Band gaps for crystals that contain oxygen, as calculated

For 19 crystals that contain oxygen, the table gives the band gaps. These are calculated values, obtained with PBE in FLEUR MaX-R8.1. We did not relax the structures with the same method: that step had already been done with r2SCAN. Unlike the other columns, the mean atomic mass needs no calculation of this kind, since the formula alone fixes it.

| crystal | structure | mean atomic mass (u) | band gap (eV) |
|---|---|---|---|
| Al2O3 | R-3c | 20.39 | 6.27 |
| Sr2ZrSnO6 | Fm-3m | 48.12 | 4.21 |
| BaTiO3 | cubic perovskite | 46.64 | 1.82 |
| HfTiPb2O6 | P4/mmm | 73.68 | 1.69 |
| CaHfO3 | cubic perovskite | 53.31 | 3.73 |
| Sr2CuTeO6 | I4/m | 46.24 | 0.00 |
| La2Hf2O7 | Fd-3m | 67.89 | 4.20 |
| Cu2O3 | Pn-3m | 35.02 | 0.00 |
| Li3AuO | Pm-3m | 46.76 | 0.90 |
| Ti3NbO8 | P2/m | 30.37 | 0.00 |
| ZrSnO4 | P2_1/c | 45.66 | 2.69 |
| Ba3Ti2TaO9 | P4/mmm | 55.51 | 0.00 |
| Ba3HfTi2O9 | P-3m1 | 55.35 | 2.20 |
| AlWCO | P3m1 | 59.71 | 0.00 |
| KSn2BiO6 | Fm-3m | 58.15 | 1.28 |
| ScTaGe2O6 | Fm-3m | 46.72 | 1.65 |
| CsAgO | Cmcm | 85.59 | 1.45 |
| NaLaZr2O6 | Imm2 | 44.03 | 3.77 |
| HfNbO4 | R-3m | 55.90 | 0.00 |

If we sort the crystals by mean atomic mass, their band gap follows no clear pattern. Sr2CuTeO6 and ZrSnO4 have nearly the same mean atomic mass, 46.24 u and 45.66 u, but clearly different band gaps: 0.00 eV and 2.69 eV.